Minimum direct gaps, calculated with AM05 in SIESTA, for 15 crystals of three elements. Values are below. Note on geometry. Relaxed earlier with PBEsol, a different method. Mean atomic mass is not a calculated result. It follows from the formula.

| crystal | minimum direct gap (eV) | mean atomic mass (u) |
|---|---|---|
| Y3TaO7 (Cmme) | 2.200 | 50.9 |
| Mg5Se2S3 (Cm) | 2.969 | 37.6 |
| CaSnO3 (R-3) | 3.377 | 41.4 |
| HfTiO4 (P-4m2) | 2.412 | 48.4 |
| CdAs2O6 (P-31m) | 2.211 | 39.8 |
| LaAlO3 (R-3c) | 4.004 | 42.8 |
| AlAuO2 (P6_3/mmc) | 1.881 | 64.0 |
| KInSe2 (I-42d) | 1.458 | 78.0 |
| Na2Pd3Se4 (Fddd) | 0.611 | 75.7 |
| CrPbO4 (P2_1/c) | 1.867 | 53.9 |
| AlBiS3 (P2_1/m) | 1.424 | 66.4 |
| HfNF (half-Heusler) | 4.149 | 70.5 |
| ScFeO3 (R32) | 0.912 | 29.8 |
| ZrTiO4 (Cm) | 3.009 | 33.8 |
| ZrHfO4 (P-4m2) | 4.261 | 55.6 |

For minimum direct gap, ZrHfO4 is at the top with 4.261 eV and Na2Pd3Se4 at the bottom with 0.611 eV. Mean atomic mass and minimum direct gap do not follow each other here in any clear way. 3 crystals contain hafnium. Their mean minimum direct gap is 3.607 eV. The others average 2.160 eV.